Calculated longitudinal speed of sound and Debye temperature for crystals that contain aluminium

Here are 9 crystals that contain aluminium. The longitudinal speed of sound and Debye temperature in each row come from SevenNet-l3i5 calculations run in SevenNet.

```
crystal     structure  longitudinal speed of sound (km/s)  elastic Debye temperature (K)
AlAgTe2          R-3m                                 3.1                            131
Al2SbAs           R3m                                 4.7                            272
Sc5Al2As7        C2/m                                 5.2                            326
AlInFe2Co4     P4/nmm                                 5.8                            386
Mn6AlSi          Pm-3                                 6.8                            566
AlGa2InO6          R3                                 7.1                            572
AlGa2N3         I-4m2                                 7.8                            643
HfAl4C4         P-3m1                                 8.0                            689
Al5GaN6          P31m                                 9.6                            821
```

The Debye temperature ranges from 131 K for AlAgTe2 up to 821 K for Al5GaN6. Rank the crystals by Debye temperature, then by longitudinal speed of sound: the two rankings match exactly.